**Selected crystals that contain barium and their calculated net spin moment per atom and density of states near the Fermi level**

The following table presents the net spin moment per atom and density of states near the Fermi level of 6 crystals that contain barium, as calculated with r2SCAN using VASP 6.6.1. The calculations rest on crystal structures obtained beforehand by relaxation with LDA. The mean atomic mass follows from the formula of each compound and is included for reference, not as a calculated result.

| crystal | structure | mean atomic mass (u) | net moment per atom (μB) | DOS within 0.2 eV of the Fermi level (states/eV per atom) |
|---|---|---|---|---|
| Ba2TaFeO6 | P4/mmm | 61 | 0.47 | 0.140 |
| BaMn2BiSb | P3m1 | 116 | 0.00 | 0.160 |
| Ba2TaRuO6 | P4/mmm | 65 | 0.11 | 0.185 |
| BaVCdO4 | I4mm | 52 | 0.14 | 0.332 |
| BaCaVO4 | I4mm | 42 | 0.14 | 0.354 |
| Ba2FeCoO6 | Fm-3m | 49 | 0.69 | 0.400 |

Of all the entries, Ba2FeCoO6 shows the largest net spin moment per atom (0.69 μB), while BaMn2BiSb shows the smallest net spin moment per atom (0.00 μB). The table shows a tendency for the mean atomic mass to decrease as the net spin moment per atom increases, such that crystals with a larger net spin moment per atom mostly have a lower mean atomic mass. Ba2TaFeO6 and BaCaVO4 do not follow the tendency. The net spin moment per atom is 0.47 μB for Ba2TaFeO6 and 0.14 μB for BaCaVO4, so larger for Ba2TaFeO6, while the mean atomic mass of Ba2TaFeO6 (61 u) is higher than that of BaCaVO4 (42 u).